Below are calculated net spin moments per atom for 13 crystals of space group R-3m that contain oxygen. The calculations used r2SCAN and ran in VASP. These calculations start from structures that were already relaxed with PBE+U. No calculation went into the mean atomic mass. The formula determines it.

| crystal | mean atomic mass (u) | net moment per atom (μB) |
|---|---|---|
| Na2Cr3BiO8 | 38.50 | 0.000 |
| Mn3Cu2TeO8 | 39.11 | 0.926 |
| Na2Mn3BiO8 | 39.13 | 0.000 |
| Nb4Co3O12F2 | 37.07 | 0.143 |
| CaNb2V2O11 | 31.49 | 0.001 |
| Li2Cr3BiO8 | 36.20 | 0.000 |
| MnCo2Ni3O8 | 34.06 | 0.071 |
| LiMn2Cr3O8 | 28.63 | 1.214 |
| TaV3Cu2O8 | 42.06 | 0.429 |
| SrMn3NiO8 | 33.78 | 0.846 |
| Zn3FeNi3O8 | 37.07 | 0.133 |
| Li2MgMn3O8 | 23.64 | 0.643 |
| SrMnC2O6 | 26.26 | 0.000 |

The 3 crystals that contain bismuth have a mean net spin moment per atom of 0.000 μB. The others average 0.441 μB. Does the mean atomic mass follow the net spin moment per atom here? Not in any clear way.